Crystals of space group P4/mmm: Grüneisen parameter, elastic constant C11 and linear thermal expansion coefficient at 300 K

Each row is one of 14 crystals of space group P4/mmm. The columns give Grüneisen parameter, elastic constant C11 and linear thermal expansion coefficient at 300 K. Every value was calculated with PBEsol, using VASP.

```
crystal  Grüneisen parameter at 300 K  C11 (GPa)  linear thermal expansion at 300 K (×10⁻⁶/K)
NbW3                            1.601     456.40                                            5
TiNbC2                          1.711     575.29                                            5
HfTiN2                          1.829     526.79                                            6
NbAlIr2                         2.115     478.54                                            7
NbIr                            2.303     476.85                                            7
NbRh                            2.253     399.59                                            8
VRh                             2.289     460.80                                            9
VPd                             2.143     438.54                                            9
ScInN2                          2.004     381.52                                           10
ZnPt                            2.337     336.71                                           11
AgPt                            2.568     324.61                                           12
RbCu4S3                         1.960      97.84                                           29
NaSn                            1.829      70.06                                           30
CsRbI2                          1.657      23.26                                           42
```

No crystal here exceeds TiNbC2 in elastic constant C11, at 575.29 GPa. None falls below CsRbI2, at 23.26 GPa. The elastic constant C11 and the linear thermal expansion coefficient at 300 K tend to move in opposite directions. Crystals with a higher elastic constant C11 mostly have a smaller linear thermal expansion coefficient at 300 K. The trend fails for NbAlIr2 and NbW3. By elastic constant C11, NbAlIr2 is ahead: 478.54 GPa against 456.40 GPa. By linear thermal expansion coefficient at 300 K, the result is larger for NbAlIr2: 7 ×10⁻⁶/K against 5 ×10⁻⁶/K. The 5 crystals that contain niobium have a mean elastic constant C11 of 477.33 GPa. The others average 295.57 GPa.